Calculated substitution energy and maximum gap near the Fermi level of arsenic-doped crystals that contain tin

The table below lists the substitution energy and maximum gap near the Fermi level of 11 arsenic-doped crystals that contain tin, and every value in it was calculated with r2SCAN in VASP 6.6.1.

| crystal | crystal structure | defect | substitution energy (eV) | max. gap near the Fermi level (eV) |
|---|---|---|---|---|
| GeSn2Te2Se | P3m1 | As-doped, cell of 24 atoms | 0.5 | 0.263 |
| IrSnSe | P2_1/c | As-doped, cell of 36 atoms | 0.6 | 0.322 |
| Si7Sn | I-42m | As-doped, cell of 32 atoms | 0.1 | 0.339 |
| Ga4SnSb2Te | I-42m | As-doped, cell of 32 atoms | 0.3 | 0.385 |
| Si2GeSn | P-4m2 | As-doped, cell of 32 atoms | 0.4 | 0.429 |
| Si5Sn | P3m1 | As-doped, cell of 24 atoms | -0.1 | 0.469 |
| Si9Sn | R3m | As-doped, cell of 40 atoms | -0.2 | 0.496 |
| Cu2ZnSnS4 | I-4 | As-doped, cell of 32 atoms | 3.8 | 0.541 |
| Si5Ge2SnC4 | R3 | As-doped, cell of 24 atoms | -0.2 | 0.575 |
| SnO2 | Pbcn | As-doped, cell of 24 atoms | 7.1 | 0.622 |
| Sn2SeO3 | R-3m | As-doped, cell of 24 atoms | 2.2 | 0.885 |

If we sort the table by maximum gap near the Fermi level, As-doped Sn2SeO3 comes out on top with 0.885 eV, and As-doped GeSn2Te2Se sits at the bottom with 0.263 eV. Sorting the table by substitution energy leaves the values of maximum gap near the Fermi level in no recognisable order, so the two appear unrelated in this set.